What follows is a table of 16 crystals that contain nickel with their density and density of states near the Fermi level. None of the values is measured. All were calculated at the PBE level using VASP.

```
crystal      structure  density (g/cm³)  DOS within 0.2 eV of the Fermi level (states/eV per atom)
TiNiSi4           Amm2            4.478                                                       0.56
NiRu2Si6         P-3m1            5.429                                                       0.42
LaNiSi2           Cmcm            5.819                                                       0.45
BaNiSeO           Cmcm            5.888                                                       0.70
YNi               Pnma            6.050                                                       0.75
Zr2Ni2Si3Ge         Pm            6.069                                                       0.57
TiAlNiRu          P4mm            7.174                                                       0.39
NiGe2        CdI2 type            7.252                                                       0.39
Fe3NiN           Pm-3m            7.413                                                       0.99
MnCo2Ni           Pmma            8.731                                                       1.61
NiCu4Ag             Cm            9.130                                                       0.42
NiAgPt2Si4          Pm            9.178                                                       0.37
LuNi4Sn          F-43m           10.212                                                       0.89
Ni2HgSi         P4/mmm           10.582                                                       0.35
Ni5Au3          I4/mmm           13.499                                                       1.49
MnFeNi3Pt3       P-4m2           13.643                                                       0.65
```

In this set, the density of states near the Fermi level does not follow the density in any recognisable way. If we separate out the 6 crystals that contain silicon, their mean density of states near the Fermi level is 0.45 states/eV per atom, against 0.83 states/eV per atom for the rest. The highest density of states near the Fermi level in the table belongs to MnCo2Ni, at 1.61 states/eV per atom, and the lowest to Ni2HgSi, at 0.35 states/eV per atom. Ni5Au3 and MnFeNi3Pt3 have nearly the same density, 13.499 g/cm³ and 13.643 g/cm³, yet their densities of states near the Fermi level differ clearly: 1.49 states/eV per atom against 0.65 states/eV per atom.